### Crystals of three elements compared by Young's modulus, formation energy and Poisson's ratio

Values of Young's modulus, formation energy and Poisson's ratio were computed with PBEsol in VASP 6.6.1 for 12 crystals of three elements. They are listed below.

| crystal | Young's modulus (GPa) | formation energy (eV/atom) | Poisson's ratio |
|---|---|---|---|
| SrZrO3 (Pnma) | 221.9 | −3.416 | 0.2699 |
| Sc4AlN5 (I4/mmm) | 395.5 | −1.879 | 0.1940 |
| Zn4Ga2O7 (P6_3/mmc) | 133.4 | −1.646 | 0.3649 |
| DyPtBi (half-Heusler) | 100.6 | −0.971 | 0.3126 |
| ScInN2 (P4/mmm) | 300.1 | −0.905 | 0.2425 |
| Zr2VB6 (R-3m) | 524.8 | −0.900 | 0.1604 |
| TiSiS4 (I4_1/amd) | 118.4 | −0.847 | 0.2871 |
| LiHfPd2 (Heusler) | 35.0 | −0.604 | 0.4560 |
| CoW2B2 (Immm) | 561.1 | −0.526 | 0.2405 |
| ZnHg2S3 (P3m1) | 52.1 | −0.355 | 0.3641 |
| Li2InNi (F-43m) | 76.7 | −0.210 | 0.3009 |
| AgIr2W (P4/mmm) | 287.3 | −0.001 | 0.3102 |

For most crystals in the table, a higher Poisson's ratio corresponds to a lower Young's modulus. Zn4Ga2O7 has a higher Poisson's ratio than Li2InNi (0.3649 against 0.3009), but its Young's modulus is higher (133.4 GPa against 76.7 GPa). Of all crystals in the table, LiHfPd2 has the highest Poisson's ratio, at 0.4560. Zr2VB6 has the lowest, at 0.1604. Although ScInN2 and CoW2B2 are close in Poisson's ratio, at 0.2425 and 0.2405, their Young's modulus values of 300.1 GPa and 561.1 GPa are clearly different.